For 13 crystals that contain zinc, the following table gives the density, volume per atom and band gap. These values come from calculations with LDA, carried out in CP2K. While the other values are calculated, the mean atomic mass simply follows from the chemical formula of each crystal.

```
crystal	structure	mean atomic mass (u)	density (g/cm³)	volume per atom (Å³)	band gap (eV)
MgZn2O3	P6_3mc	34	4.8	11.60	1.281
Na2ZnSnO4	P1	37	5.6	10.98	1.548
Mg2Zn2SeS3	P3m1	44	3.5	21.26	1.648
MgZn	CsCl type	45	4.4	17.05	0.000
ZnCdO2	R3m	52	6.5	13.50	0.000
Zn2CdS3	Imm2	57	4.6	20.43	1.478
TiZn3	Cu3Au type	61	7.3	13.86	0.000
Zn2Si2Te3S3	C2/m	67	5.3	20.98	0.000
Zn3As2	P4_2/nmc	69	5.9	19.42	0.000
Cu2ZnSnSe4	I-4	78	5.9	22.15	0.000
Mg2Zn2Te3Se	Fmm2	80	4.7	28.40	1.430
MgZnI2Br2	Pmm2	84	4.4	31.78	2.080
Zn2HgSn	F-43m	113	9.5	19.64	0.000
```

The volume per atom ranges from 10.98 Å³ for Na2ZnSnO4 up to 31.78 Å³ for MgZnI2Br2, so these two crystals mark the smallest and the largest volume per atom in the table. If we order the crystals by mean atomic mass, we see that those with a higher mean atomic mass mostly also have a larger volume per atom, though not in every case. A counterexample is provided by TiZn3, whose mean atomic mass of 61 u is higher than the 44 u of Mg2Zn2SeS3, while its volume per atom (13.86 Å³) is nevertheless smaller than the 21.26 Å³ of Mg2Zn2SeS3. A mean volume per atom of 12.03 Å³ is found for the 3 crystals that contain oxygen, against 21.50 Å³ for all the rest.